Calculations with PBE+D3(BJ) in SIESTA supply the minimum optical phonon frequency and density of the 8 crystals that contain selenium gathered in the following table. Mean atomic masses are taken from the formula rather than from the calculations.

```
crystal	structure	mean atomic mass (u)	min. optical phonon at Γ (cm⁻¹)	density (g/cm³)
Mg3Zn2Se5	Immm	59.9	-35.0	5.09
CdHgTeSe	P3m1	129.9	17.4	6.70
InSe	P6_3/mmc	96.9	17.8	5.32
Mg7Se6S	Imm2	48.3	19.6	3.10
GaSe	P-6m2	74.3	21.4	4.90
Ga2TeSe	P-6m2	86.5	27.6	5.15
InSe	R3m	96.9	36.8	5.40
GaInSe2	R3m	85.6	48.3	5.17
```

Here the minimum optical phonon frequency and the mean atomic mass appear to vary independently of each other. With 48.3 cm⁻¹, GaInSe2 has the highest minimum optical phonon frequency in the table, and Mg3Zn2Se5 has the lowest, at -35.0 cm⁻¹. On average, the minimum optical phonon frequency is 34.3 cm⁻¹ for the 3 crystals that contain indium, against 10.2 cm⁻¹ for the rest.

By convention, an imaginary phonon frequency is reported here as a negative number. Any such entry in the table means that the structure, as given, is not stable.